**Crystals that contain arsenic: calculated Debye temperature and Young's modulus**

The following table reports calculated Debye temperature and Young's modulus for 19 crystals that contain arsenic, obtained with PET-MAD-S 1.6 in UPET.

```
crystal	structure	elastic Debye temperature (K)	Young's modulus (GPa)
Ga3In3Sb2As4	Cm	249.4	72.3
AlIn4As3N2	C2	316.9	104.7
Al7AsP6	Cm	512.7	116.6
Al2SbAs	P3m1	317.2	81.3
AlB5As2P4	P3m1	735.0	244.6
CuAg2AsSe4	Ama2	146.1	25.4
AlIn3SbAsP2	Ima2	264.1	71.2
Al5As2P3	I-4m2	463.0	110.7
GaIn3Sb2As2	Cm	224.2	63.3
Th3ScAs4	Pm-3m	288.7	139.1
MgIn2As	Cm	176.5	35.3
MoAsP	Cm	478.1	228.1
In3SbAs2	P2/m	237.7	77.0
GaBSbAs	R3m	386.8	140.9
AlB2As3	I-4m2	529.5	183.8
ScGaAs2	R-3m	256.7	65.2
Al3GaSb2As2	Pm	309.1	83.8
AlAs	zinc blende	383.6	100.4
Ca2Li2SbAs	Pmm2	316.4	63.8
```

In general, the Debye temperature increases with the Young's modulus, so that a higher Young's modulus mostly goes along with a higher Debye temperature. Comparing Th3ScAs4 and Al2SbAs shows a deviation from this behaviour, since Th3ScAs4 combines a higher Young's modulus (139.1 GPa against 81.3 GPa) with a Debye temperature that is lower (288.7 K against 317.2 K). Averaged over the 3 crystals that contain boron, the Debye temperature is 550.4 K, against 308.8 K for the others. Values of the Debye temperature span the interval between 146.1 K, found for CuAg2AsSe4, and 735.0 K, found for AlB5As2P4.

These results do not indicate whether each crystal can be prepared, and some of the structures exist only on paper.